Here are 6 selenium-doped crystals that contain bismuth, each with its change in volume per atom and gap between filled and empty levels as calculated with r2SCAN in VASP.

| crystal | crystal structure | defect | change in volume (%) | gap between filled and empty levels (eV) |
|---|---|---|---|---|
| SrBi2O6 | P-31m | Se-doped, cell of 27 atoms | 4.44 | 0.72 |
| Si3Bi2O9 | P6_3/m | Se-doped, cell of 28 atoms | 8.72 | 3.43 |
| Al4Bi2O9 | Pbam | Se-doped, cell of 30 atoms | 5.58 | 2.34 |
| La3Au3Bi4 | I-43d | Se-doped, cell of 40 atoms | -0.25 | 0.00 |
| K3Bi | P6_3/mmc | Se-doped, cell of 24 atoms | -0.84 | 0.00 |
| Bi2TeO2 | I4/mmm | Se-doped, cell of 25 atoms | -1.56 | 0.30 |

As a rule, a larger change in volume per atom comes with a larger gap between filled and empty levels here, with some exceptions. Se-doped La3Au3Bi4 and Se-doped Bi2TeO2 are an exception. Se-doped La3Au3Bi4 has a larger change in volume per atom than Se-doped Bi2TeO2 (-0.25 % and -1.56 %), but a smaller gap between filled and empty levels (0.00 eV and 0.30 eV).